Here are calculated values for 9 point defects in crystals that contain selenium, covering distance to the site's neighbours, change in volume per atom and maximum gap near the Fermi level, obtained with PBE+D3(BJ) using VASP 6.6.1.

| crystal | crystal structure | defect | mean distance to neighbours (Å) | change in volume (%) | max. gap near the Fermi level (eV) |
|---|---|---|---|---|---|
| Mo4Se3S5 | Pm | 10% Cl | 2.4971 | -0.217 | 0.6 |
| SnSeS | P2_1/m | 25% Al | 2.5263 | -6.809 | 0.4 |
| W2SeS3 | P-6m2 | As-doped, cell of 36 atoms | 2.5431 | 0.024 | 0.5 |
| GaInSeS | R3m | Mg-doped, cell of 28 atoms | 2.5519 | -1.057 | 0.4 |
| PtSn2Se5S | Cm | 6.67% As | 2.6502 | -2.346 | 0.3 |
| W3MoSe8 | Pmm2 | 12.5% Br | 2.6512 | 1.097 | 0.3 |
| GaInTeSe | R3m | Bi-doped, cell of 28 atoms | 2.7123 | -0.201 | 0.3 |
| Hf3SeS5 | P3m1 | Te-doped, cell of 36 atoms | 2.8608 | 2.147 | 0.5 |
| Sb4Se3S3 | Pm | Te-doped, cell of 40 atoms | 2.9239 | 1.004 | 0.8 |

Of all the entries, Te-doped Hf3SeS5 shows the largest change in volume per atom (2.147 %) and SnSeS with 25% Al the smallest (-6.809 %). Crystals with a larger distance to the site's neighbours tend to have a larger change in volume per atom as well, though the trend is not strict. One pair that goes against the trend is PtSn2Se5S with 6.67% As and Mo4Se3S5 with 10% Cl. The distance to the site's neighbours is 2.6502 Å for PtSn2Se5S with 6.67% As and 2.4971 Å for Mo4Se3S5 with 10% Cl, while the change in volume per atom is -2.346 % and -0.217 %, so the change in volume per atom of PtSn2Se5S with 6.67% As is smaller despite its larger distance to the site's neighbours. SnSeS with 25% Al and As-doped W2SeS3 have nearly the same distance to the site's neighbours (2.5263 Å and 2.5431 Å), yet their change in volume per atom differs clearly, at -6.809 % and 0.024 %.